**Maximum zone-centre phonon frequency without LO shift, bulk modulus and volume per atom of crystals that contain oxygen**

The table below lists the maximum zone-centre phonon frequency without LO shift, bulk modulus and volume per atom of 10 crystals that contain oxygen. All values were calculated with MACE-MPA-0 using MACE.

| crystal | structure | max. phonon at Γ, no LO shift (cm⁻¹) | bulk modulus (GPa) | volume per atom (Å³) |
|---|---|---|---|---|
| YMg2PO6 | Cc | 859 | 104 | 11.777 |
| LiAg3Rh2O6 | C2/m | 525 | 92 | 12.875 |
| TiMn2SnO6 | R3 | 679 | 163 | 11.908 |
| MgTiB2O6 | R-3 | 1171 | 148 | 9.445 |
| TiV2WO8 | P2/m | 677 | 177 | 11.124 |
| Zr2HfSiO8 | C222 | 796 | 177 | 13.085 |
| CoNi2TeO6 | R3 | 655 | 170 | 10.951 |
| KZrTiBiO6 | Cm | 814 | 62 | 17.783 |
| CsNaNb2O6 | P4/mmm | 783 | 161 | 13.708 |
| Ba2NbBiO6 | Fm-3m | 743 | 131 | 16.603 |

Knowing the bulk modulus of a crystal here tells us little about its maximum zone-centre phonon frequency without LO shift. Of all the crystals listed, MgTiB2O6 has the highest maximum zone-centre phonon frequency without LO shift, at 1171 cm⁻¹. The lowest maximum zone-centre phonon frequency without LO shift belongs to LiAg3Rh2O6, at 525 cm⁻¹.